## Computed minimum direct gap and ionisation energy for films that contain titanium

For 10 films that contain titanium, the minimum direct gap and ionisation energy have been calculated with PBEsol, using Quantum ESPRESSO. The results are collected in the table below.

```
crystal	crystal structure	film	minimum direct gap (eV)	ionisation energy (eV)
TiC(110)	zinc blende	6.7 Å	0.544	3.8
BaSrTiO4(100)	I4mm	7.9 Å	2.638	3.8
KLaTiO4(100)	P4/nmm	5.7 Å	2.594	4.3
Hf2Ti3O10(001)	–	7 Å, Hf at the surface	2.108	4.6
Ti2N2O(010)	Cmc2_1	12.0 Å	2.063	4.7
ZrTiPb2O6(010)	Amm2	12.0 Å	2.400	5.5
MgTi2O5(001)	Cmcm	10.0 Å	2.643	6.1
KTi2AlO6(110)	Amm2	4.3 Å	3.296	6.3
MgTiO3(11-20)	R-3	5.1 Å	3.255	6.8
ZrTiO4(100)	I-4m2	3.9 Å	3.957	7.2
```

BaSrTiO4(100) and MgTi2O5(001) have nearly the same minimum direct gap (2.638 eV and 2.643 eV) but clearly different values of ionisation energy (3.8 eV and 6.1 eV). On the whole, minimum direct gap and ionisation energy move in the same direction across the table, although individual crystals depart from this. This does not hold for BaSrTiO4(100) and Ti2N2O(010). The minimum direct gap is 2.638 eV for BaSrTiO4(100) and 2.063 eV for Ti2N2O(010), while the ionisation energy is 3.8 eV and 4.7 eV, so the ionisation energy of BaSrTiO4(100) is lower.